Crystals of space group Pmc2_1 compared by formation energy, band gap and volume per atom

For 13 crystals of space group Pmc2_1 we tabulate the formation energy, band gap and volume per atom. These are computed results, obtained with rev-vdW-DF2 using VASP.

\begin{tabular}{lrrr}
\hline
crystal & formation energy (eV/atom) & band gap (eV) & volume per atom (Å³) \\
\hline
NiPtSi2 & -0.574 & 0.00 & 13.7 \\
TiWO5 & -2.493 & 1.22 & 15.1 \\
WSnO5 & -1.783 & 1.30 & 15.5 \\
HfWO5 & -2.623 & 0.94 & 16.2 \\
ZrWO5 & -2.586 & 1.04 & 16.5 \\
GeSnO2 & -1.330 & 0.74 & 17.5 \\
AgBS2 & -0.245 & 0.00 & 19.1 \\
NaBS2 & -0.715 & 0.37 & 21.3 \\
WMoP2I2 & -0.062 & 0.00 & 22.1 \\
WCl2O2 & -1.741 & 1.86 & 23.7 \\
WMoTe3S & -0.340 & 0.62 & 23.8 \\
SbAsS2I2 & -0.456 & 1.34 & 28.5 \\
GeSnTe2 & -0.163 & 0.00 & 30.0 \\
\hline
\end{tabular}

The formation energy ranges from -2.623 eV/atom for HfWO5 up to -0.062 eV/atom for WMoP2I2. As a general trend, a crystal with a larger band gap tends to have a lower formation energy. Compare WCl2O2 with HfWO5. The band gap is 1.86 eV for WCl2O2 and 0.94 eV for HfWO5, so WCl2O2 has the larger band gap, but its formation energy is higher: -1.741 eV/atom against -2.623 eV/atom. Consider TiWO5 -2.493 eV/atom, ZrWO5 -2.586 eV/atom, HfWO5 -2.623 eV/atom. Here a single element moves down its group, and with each step the formation energy becomes smaller. The mean formation energy is -2.093 eV/atom among the 6 crystals that contain oxygen and -0.365 eV/atom among those that do not.